Mean nearest-neighbour distance and surface energy of films that contain tin

The table lists the mean nearest-neighbour distance and surface energy of 15 films that contain tin, all calculated with MACE-MPA-0 in MACE.

| crystal | crystal structure | film | mean nearest-neighbour distance (Å) | surface energy (J/m²) |
|---|---|---|---|---|
| ZnSnN2(11-20) | R3m | 6.8 Å | 2.013 | 1.1 |
| GeSnTeSe(11-20) | R3m | 8.4 Å | 2.723 | 0.2 |
| SnPb3O6(11-20) | R-3 | 8.9 Å | 2.136 | 0.6 |
| CuAuSn2(001) | Pnnm | 6.5 Å | 2.708 | 0.6 |
| CuSnAs2(110) | I-42d | 8.2 Å | 2.437 | 0.6 |
| InSn(10-10) | NiAs type | 8.0 Å | 3.065 | 0.3 |
| ScTaPd2Sn2(11-20) | R3m | 4.5 Å | 2.630 | 1.2 |
| Ni3Ag2Sn2(010) | Cm | 6.0 Å | 2.556 | 0.9 |
| Ni3Sn4(001) | C2/m | 15.3 Å | 2.590 | 0.8 |
| NiCuAgSn(110) | F-43m | 4.4 Å | 2.640 | 0.8 |
| CoSn2(101) | I4/mcm | 4.2 Å | 2.612 | 0.8 |
| MgSnAs2(110) | I-42d | 8.7 Å | 2.614 | 0.5 |
| SnPb4Te3S2(11-20) | R-3m | 4.4 Å | 2.877 | 0.1 |
| VCo2Sn(110) | Heusler | 4.3 Å | 2.389 | 1.3 |
| SnBi(001) | Cmce | 9.7 Å | 3.128 | 0.3 |

- The mean nearest-neighbour distance is largest for SnBi(001) at 3.128 Å and smallest for ZnSnN2(11-20) at 2.013 Å.
- Crystals with a larger mean nearest-neighbour distance mostly have a lower surface energy.
- Compare ScTaPd2Sn2(11-20) and SnPb3O6(11-20): the mean nearest-neighbour distance is 2.630 Å for ScTaPd2Sn2(11-20) and 2.136 Å for SnPb3O6(11-20), while the surface energy is 1.2 J/m² and 0.6 J/m². Against the tendency, the surface energy of ScTaPd2Sn2(11-20) is higher.
- For ScTaPd2Sn2(11-20) the mean nearest-neighbour distance is 2.630 Å and the surface energy 1.2 J/m². For MgSnAs2(110) the values are 2.614 Å and 0.5 J/m², close in the first and clearly different in the second.